## Computed minimum direct gap and density for crystals that contain zinc

Listed below are the minimum direct gap and density of 9 crystals that contain zinc. All values were calculated with PBE in VASP 6.6.1.

```
crystal    structure  minimum direct gap (eV)  density (g/cm³)
Na2ZnS2         Ibam                    2.367              2.7
ZrZnTl2S4       C2/m                    1.097              6.1
MgZnTe2       Pmn2_1                    1.565              4.5
LaZnAgAs2       P3m1                    0.212              6.6
CaZn6O7         Imm2                    1.003              5.0
ZnCd5Se6        C2/m                    0.202              6.4
ZnS        NiAs type                    1.514              4.8
ZnSnO3          Ibam                    1.431              4.3
ZnTl2I4         P2_1                    3.038              5.4
```

LaZnAgAs2 has the highest density in the table (6.6 g/cm³), and Na2ZnS2 has the lowest density (2.7 g/cm³). A larger minimum direct gap mostly goes with a lower density. Compared with ZnSnO3, ZnTl2I4 has the larger minimum direct gap (3.038 eV against 1.431 eV), yet its density is higher, at 5.4 g/cm³ against 4.3 g/cm³.